**Formation energy, maximum zone-centre phonon frequency without LO shift and minimum optical phonon frequency of crystals of space group P3m1**

Tabulated are calculated formation energy, maximum zone-centre phonon frequency without LO shift and minimum optical phonon frequency (PET-OMAD-S, UPET) for 8 crystals of space group P3m1. Unlike the other columns, the mean atomic mass is fixed by the formula alone.

```
crystal       formation energy (eV/atom)  max. phonon at Γ, no LO shift (cm⁻¹)  min. optical phonon at Γ (cm⁻¹)  mean atomic mass (u)
InB3As2N2                         0.1095                                   924                           −36.71                 40.64
AlGa7Sb8                         −0.1199                                   314                            21.82                 93.07
BeCdTeSe                         −0.3368                                   454                            45.59                 82.00
Zn2Cd4Te3Se3                     −0.4552                                   214                            19.59                100.01
MgZnBeTe3                        −0.4733                                   466                            34.94                 80.25
MgCd2Te3                         −0.5275                                   251                            24.99                105.32
TiTa4WC6                         −0.6069                                   709                            60.52                 85.63
HfMo2CN2                         −0.6338                                   668                           102.20                 68.40
```

Minimum optical phonon frequency and formation energy tend to move in opposite directions across the table. BeCdTeSe and MgCd2Te3 run against this trend. The minimum optical phonon frequency of BeCdTeSe is higher (45.59 cm⁻¹ against 24.99 cm⁻¹), but its formation energy is higher (−0.3368 eV/atom against −0.5275 eV/atom). Imaginary phonon frequencies appear in the table with a negative sign. Their presence indicates that this form of the structure is not stable.